Data for crystals with the Heusler structure: degree of spin polarisation near the Fermi level, net spin moment per atom and maximum zone-centre phonon frequency without LO shift

Listed below are 10 crystals with the Heusler structure with their degree of spin polarisation near the Fermi level, net spin moment per atom and maximum zone-centre phonon frequency without LO shift. All values were computed with PBEsol using VASP.

| crystal | degree of spin polarisation (%) | net moment per atom (μB) | max. phonon at Γ, no LO shift (cm⁻¹) |
|---|---|---|---|
| MnRu2Si | 94 | 0.75 | 308 |
| MnRu2Ge | 93 | 0.76 | 255 |
| NbMn2Al | 93 | 0.50 | 348 |
| FeCoNi2 | 82 | 1.41 | 224 |
| Fe2CoRh | 71 | 2.15 | 217 |
| Co2RuSi | 55 | 0.92 | 273 |
| MnNi2Hg | 40 | 1.11 | 227 |
| MnCu2Sb | 39 | 0.95 | 162 |
| AgPd2Ru | 35 | 0.65 | 193 |
| TaRuGe2 | 4 | 0.32 | 190 |

Crystals with a higher degree of spin polarisation near the Fermi level tend to have a higher maximum zone-centre phonon frequency without LO shift. A deviation: FeCoNi2 has degree of spin polarisation near the Fermi level 82 % and maximum zone-centre phonon frequency without LO shift 224 cm⁻¹, while Co2RuSi has degree of spin polarisation near the Fermi level 55 % and maximum zone-centre phonon frequency without LO shift 273 cm⁻¹. Although the degree of spin polarisation near the Fermi level of FeCoNi2 is higher, its maximum zone-centre phonon frequency without LO shift is lower. Of the crystals listed, NbMn2Al has the highest maximum zone-centre phonon frequency without LO shift (348 cm⁻¹) and MnCu2Sb the lowest (162 cm⁻¹).